### A table of mean nearest-neighbour distance and density of states near the Fermi level for films with (10-11) faces

Below are 14 films with (10-11) faces with their mean nearest-neighbour distance and density of states near the Fermi level, calculated with r2SCAN using the unnamed plane-wave code.

| crystal | crystal structure | film | mean nearest-neighbour distance (Å) | DOS within 0.2 eV of the Fermi level (states/eV per atom) |
|---|---|---|---|---|
| Ba2Sr7(10-11) | P-3m1 | 10.5 Å | 4.105 | 1.5 |
| ThAg2(10-11) | P6/mmm | 10.3 Å | 2.914 | 0.8 |
| Ti3Sn(10-11) | P6_3/mmc | 10.3 Å | 2.762 | 1.2 |
| Ag2Pd7(10-11) | P-31m | 10.6 Å | 2.714 | 1.4 |
| Ti(10-11) | P6/mmm | 20.5 Å | 2.677 | 1.1 |
| Ir3W(10-11) | P6_3/mmc | 16.1 Å | 2.658 | 0.7 |
| Pt3Ru2(10-11) | R-3m | 9.4 Å | 2.628 | 1.3 |
| ThCu2(10-11) | P6/mmm | 10.1 Å | 2.626 | 0.8 |
| Ta18Al19Si2(10-11) | – | 13 Å, Si at the surface | 2.624 | 0.6 |
| FeSn(10-11) | P6/mmm | 5.2 Å | 2.604 | 0.7 |
| Mo10S2O13(10-11) | – | 10 Å, S at the surface | 2.055 | 0.3 |
| ZrB2(10-11) | P6/mmm | 6.5 Å | 2.001 | 0.3 |
| MgB2(10-11) | P6/mmm | 8.5 Å | 1.927 | 0.2 |
| AlB2(10-11) | P6/mmm | 14.2 Å | 1.905 | 0.1 |

By mean nearest-neighbour distance, Ba2Sr7(10-11) comes out on top with 4.105 Å and AlB2(10-11) at the bottom with 1.905 Å. Crystals with a higher density of states near the Fermi level tend to have a larger mean nearest-neighbour distance as well. The tendency does not hold for Pt3Ru2(10-11) and ThAg2(10-11). With 1.3 states/eV per atom, Pt3Ru2(10-11) has a higher density of states near the Fermi level than ThAg2(10-11) (0.8 states/eV per atom), while its mean nearest-neighbour distance, 2.628 Å, is smaller than that of ThAg2(10-11) (2.914 Å).